### Crystals that contain arsenic: calculated bulk modulus and density

Calculations with PET-OMat-S in UPET provided the bulk modulus and density of 10 crystals that contain arsenic, which are listed in the table below.

```
crystal        structure  bulk modulus (GPa)  density (g/cm³)
Al5As3P2              Cm                  73             3.12
Al4Sb2AsP             P1                  60             3.66
Al3Sb2As           I-4m2                  54             3.96
Ga5As2P2N             Pm                  74             4.79
GaIn5As3P3          P31m                  54             4.93
AlGaIn2Sb2As2         Pm                  46             5.00
GaIn4As3P2          Imm2                  54             5.01
Ga3As3N8              Pm                  90             5.03
Ga5In2Sb5As2          Cm                  43             5.31
Ni2SbAs               Cm                 114             8.15
```

With 8.15 g/cm³, the density of Ni2SbAs is the highest in the table. That of Al5As3P2, 3.12 g/cm³, is the lowest. No clear trend connects the density with the bulk modulus among these crystals. The mean density is 3.94 g/cm³ among the 4 crystals that contain aluminium and 5.54 g/cm³ among the others.